### Calculated band gap, volume per atom and net spin moment per atom for crystals of space group C2/m that contain oxygen

Calculations with PBE in VASP give the band gap, volume per atom and net spin moment per atom of the 8 crystals of space group C2/m that contain oxygen shown in the table. The mean atomic mass follows from the formula alone and is not computed.

| crystal | band gap (eV) | mean atomic mass (u) | volume per atom (Å³) | net moment per atom (μB) |
|---|---|---|---|---|
| TaFeO4 | 0.4 | 50 | 13.20 | 0.8 |
| Ca2VTeO6 | 0.0 | 35 | 12.65 | 0.1 |
| Ti2TaNbO8 | 0.0 | 41 | 11.41 | 0.1 |
| CrPtO2 | 0.0 | 70 | 11.29 | 0.0 |
| Ti3WO8 | 0.0 | 38 | 10.97 | 0.1 |
| TiNbV2O8 | 0.0 | 31 | 10.78 | 0.2 |
| Mg2Cu3O5 | 0.0 | 32 | 10.06 | 0.1 |
| Mg5CuO6 | 0.0 | 23 | 9.63 | 0.1 |

Reading down the volume per atom column, the largest value is that of TaFeO4, 13.20 Å³, and the smallest value is that of Mg5CuO6, 9.63 Å³. The mean atomic mass and the volume per atom tend to rise together: where the mean atomic mass is higher, the volume per atom is usually larger too. Compare CrPtO2 and Ca2VTeO6: the mean atomic mass is 70 u for CrPtO2 and 35 u for Ca2VTeO6, so CrPtO2 has the higher mean atomic mass. Its volume per atom, however, is smaller: 11.29 Å³ against 12.65 Å³.